Survey of maximum gap near the Fermi level and maximum atomic spin moment across lead-doped crystals

For 7 lead-doped crystals, the maximum gap near the Fermi level and maximum atomic spin moment were calculated with HSE06@PBE using GPAW, and the results are collected in the table below. Each structure had already been relaxed with PBE, and these calculations were performed on the resulting geometries.

```
crystal   crystal structure                      defect  max. gap near the Fermi level (eV)  max. spin moment of an atom (μB)
Li2BrCl              P4/mmm  Pb-doped, cell of 32 atoms                               3.466                              0.21
AlBN2                 P-4m2  Pb-doped, cell of 32 atoms                               2.581                              0.12
LiNbO3                  R-3  Pb-doped, cell of 40 atoms                               3.326                              0.35
NaLuO2             I4_1/amd  Pb-doped, cell of 32 atoms                               2.472                              0.17
AlBO3                  R-3c  Pb-doped, cell of 40 atoms                               4.511                              0.28
AlGaB4N6               P3m1  Pb-doped, cell of 48 atoms                               1.423                              0.17
Na3Sb              P6_3/mmc  Pb-doped, cell of 24 atoms                               0.459                              0.12
```

As a rule, though not without exceptions, the crystals with a larger maximum gap near the Fermi level are also those with a larger maximum atomic spin moment. One departure from the trend involves Pb-doped AlBN2 and Pb-doped AlGaB4N6. The maximum gap near the Fermi level is 2.581 eV for Pb-doped AlBN2 and 1.423 eV for Pb-doped AlGaB4N6, whereas the maximum atomic spin moment is 0.12 μB and 0.17 μB respectively, so the maximum atomic spin moment of Pb-doped AlBN2 is smaller despite its larger maximum gap near the Fermi level. The largest maximum gap near the Fermi level in the table belongs to Pb-doped AlBO3 (4.511 eV). The smallest maximum gap near the Fermi level belongs to Pb-doped Na3Sb (0.459 eV). A mean maximum gap near the Fermi level of 3.436 eV is found for the 3 crystals that contain oxygen, and one of 1.982 eV for those that do not.